Calculated formation energy, minimum optical phonon frequency and maximum zone-centre phonon frequency without LO shift of crystals of space group P-3m1

Using VASP 6.6.1 at the PBE level, we obtain the formation energy, minimum optical phonon frequency and maximum zone-centre phonon frequency without LO shift for 8 crystals of space group P-3m1. The table below summarizes them. The formula of each crystal fixes its mean atomic mass, so this column is not a computed result.

```
crystal	formation energy (eV/atom)	min. optical phonon at Γ (cm⁻¹)	max. phonon at Γ, no LO shift (cm⁻¹)	mean atomic mass (u)
Li2ScAlO4	-2.64	-177.71	925.83	18.73
NaLiNb2O4	-2.34	69.11	675.81	34.97
ScAlIn2O4	-2.25	38.89	603.56	45.70
HfTi2C3	-0.89	159.72	680.07	51.71
Zr2CN	-1.36	177.85	666.04	52.12
Ba3CaNb2O9	-2.97	22.19	789.71	52.12
TaNbC	-0.60	74.53	626.38	95.29
Pb3Bi2	0.03	33.63	82.08	207.91
```

For the formation energy, Pb3Bi2 marks the upper end of the table at 0.03 eV/atom, and Ba3CaNb2O9 marks the lower end at −2.97 eV/atom. The formation energy and the maximum zone-centre phonon frequency without LO shift largely run against each other: where the formation energy is higher, the maximum zone-centre phonon frequency without LO shift is usually lower. Compare HfTi2C3 with ScAlIn2O4. The formation energy of HfTi2C3 is higher (−0.89 eV/atom against −2.25 eV/atom), while its maximum zone-centre phonon frequency without LO shift is higher (680.07 cm⁻¹ against 603.56 cm⁻¹). In the table, a negative frequency denotes an imaginary one, and an imaginary frequency indicates that the structure is not stable in this form.